**Calculation of volume per atom and formation energy for crystals that contain barium**

The volume per atom and formation energy of 7 crystals that contain barium were obtained from SevenNet-0 calculations performed with SevenNet 0.13.0 and are collected in the table. The mean atomic mass is not a result of the calculations but follows directly from the chemical formula.

| crystal | structure | volume per atom (Å³) | mean atomic mass (u) | formation energy (eV/atom) |
|---|---|---|---|---|
| Ba2HfNbO6 | P4/mmm | 14.603 | 64 | -3.083 |
| Ba3TiO5 | I4/mcm | 18.363 | 60 | -2.947 |
| Ba2TiSnO6 | Fm-3m | 13.876 | 54 | -2.687 |
| Ba3HfSn2O9 | P4/mmm | 14.736 | 65 | -2.634 |
| Ba2SrIrO6 | Fm-3m | 16.299 | 65 | -2.086 |
| BaSn2PbO6 | P4_2/mcm | 14.373 | 68 | -1.818 |
| Ba6SnPbO2 | Fm-3m | 33.985 | 118 | -1.455 |

- Among the crystals listed, the formation energy is highest for Ba6SnPbO2, at -1.455 eV/atom, and lowest for Ba2HfNbO6, at -3.083 eV/atom.
- The mean atomic mass and the formation energy are found to rise together in most cases.
- Ba2HfNbO6 goes against this: its mean atomic mass is higher than that of Ba2TiSnO6 (64 u against 54 u), yet its formation energy is lower (-3.083 eV/atom against -2.687 eV/atom).
- For the 4 entries that contain tin, the formation energy averages -2.148 eV/atom. The remaining entries average -2.705 eV/atom.
- Although Ba2HfNbO6 and Ba2SrIrO6 have almost equal mean atomic masses (64 u and 65 u), a clear difference in the formation energy is found, with -3.083 eV/atom against -2.086 eV/atom.